**Crystals of space group P31m: mean nearest-neighbour distance and density**

Listed here are 6 crystals of space group P31m together with their mean nearest-neighbour distance and density. The values come from MACE-MPA-0+D3(BJ) calculations run in MACE 0.3.16. The mean atomic mass comes from the formula of each crystal rather than from the calculations.

| crystal | mean atomic mass (u) | mean nearest-neighbour distance (Å) | density (g/cm³) |
|---|---|---|---|
| Ga6AsN5 | 47 | 1.9994 | 6.01 |
| Al5InSb6 | 82 | 2.6645 | 4.56 |
| GeSiC2 | 31 | 1.7722 | 4.50 |
| Al5InN6 | 28 | 1.9042 | 4.14 |
| Al5InAs6 | 58 | 2.4667 | 4.09 |
| Al5InP6 | 36 | 2.3736 | 2.86 |

In most cases, a crystal whose mean nearest-neighbour distance is larger also has a higher mean atomic mass. One exception is Al5InN6. Its mean nearest-neighbour distance of 1.9042 Å is larger than the 1.7722 Å of GeSiC2, but its mean atomic mass, 28 u, is lower than that of GeSiC2, 31 u.